Band gap, density and mean nearest-neighbour distance of crystals that contain oxygen

All values below are calculated results, not measurements: band gap, density and mean nearest-neighbour distance of 10 crystals that contain oxygen, obtained with MS-B86bl using VASP.

```
crystal            band gap (eV)  density (g/cm³)  mean nearest-neighbour distance (Å)
BeO (P4_2/mnm)             7.545            2.838                                1.629
BeO (zinc blende)          7.351            2.953                                1.659
HfO2 (P4_2/nmc)            4.995           10.442                                2.050
CaTiO3 (R-3)               3.958            3.602                                1.992
HfO2 (Pnma)                3.692           11.750                                2.136
SiGe6O8 (F-43m)            2.842            3.886                                1.834
IrO2 (rutile)              0.000           11.497                                1.971
Y6Al2O (Fm-3m)             0.000            4.510                                2.600
Ba2IrO4 (I4/mmm)           0.000            8.061                                2.229
Ba2TiNbO6 (Fm-3m)          0.000            6.294                                2.203
```

With mean nearest-neighbour distance at 1.992 Å and 1.971 Å, CaTiO3 and IrO2 are almost equal there, yet their band gap differs: 3.958 eV against 0.000 eV. Crystals with a larger mean nearest-neighbour distance tend to have a smaller band gap, though not without exceptions. Compare HfO2 (P4_2/nmc) with SiGe6O8: mean nearest-neighbour distance 2.050 Å against 1.834 Å, so HfO2 (P4_2/nmc) has the larger mean nearest-neighbour distance. Its band gap, 4.995 eV, is still larger than the 2.842 eV of SiGe6O8.